The table lists densities of states near the Fermi level for 9 crystals of space group I4mm, calculated at the revTPSS level with VASP. The geometries were relaxed with PBEsol prior to these calculations. The formula alone fixes the mean atomic mass, so this column is not a computed result.

```
crystal   mean atomic mass (u)  DOS within 0.2 eV of the Fermi level (states/eV per atom)
TaVSe5                      90                                                       0.65
Fe2CoPt2                   112                                                       0.68
YScBN3                      31                                                       0.05
VMoS5                       44                                                       0.62
WSiGe                       95                                                       0.14
VMoSe5                      77                                                       0.65
NiCu4Ag2                    76                                                       0.35
VMoO5                       32                                                       0.29
Fe2NiPt2                   112                                                       0.84
```

The densities of states near the Fermi level span 0.05 states/eV per atom (YScBN3) to 0.84 states/eV per atom (Fe2NiPt2). The density of states near the Fermi level tends to follow the mean atomic mass: a higher mean atomic mass usually comes with a higher density of states near the Fermi level.

The tendency does not hold for WSiGe and VMoS5. With a higher mean atomic mass (95 u against 44 u), WSiGe still has a lower density of states near the Fermi level (0.14 states/eV per atom against 0.62 states/eV per atom). The density of states near the Fermi level increases steadily through VMoO5 0.29 states/eV per atom, VMoS5 0.62 states/eV per atom, VMoSe5 0.65 states/eV per atom, where a single element descends its group.